The following table holds calculated values of the change in volume per atom and substitution energy for 8 aluminium-doped crystals. The calculations were done with r2SCAN in the unnamed code.

| crystal | crystal structure | defect | change in volume (%) | substitution energy (eV) |
|---|---|---|---|---|
| RuB2 | Pmmn | Al-doped, cell of 24 atoms | 4.678 | 1.87 |
| Ag | fcc | Al-doped, cell of 27 atoms | -0.324 | -0.06 |
| Ta5Si3 | I4/mcm | Al-doped, cell of 32 atoms | 0.636 | 0.58 |
| V2GaC | P6_3/mmc | Al-doped, cell of 32 atoms | 0.028 | 0.02 |
| PbO2 | Pnma | Al-doped, cell of 24 atoms | -2.220 | -2.78 |
| WSi2 | I4/mmm | Al-doped, cell of 27 atoms | 0.830 | 3.43 |
| SnPb4TeSe4 | Cm | Al-doped, cell of 30 atoms | -2.159 | 0.82 |
| BaSn3S4 | Pm | Al-doped, cell of 32 atoms | -1.088 | 0.00 |

Where the change in volume per atom is larger, the substitution energy is mostly higher too. Against this tendency, Al-doped Ag has a larger change in volume per atom than Al-doped SnPb4TeSe4 (-0.324 % against -2.159 %) and still a lower substitution energy (-0.06 eV against 0.82 eV). The largest change in volume per atom in the table is found for Al-doped RuB2 (4.678 %), and the smallest for Al-doped PbO2 (-2.220 %). The energies listed are for neutral defects, where atoms are exchanged with the pure elements.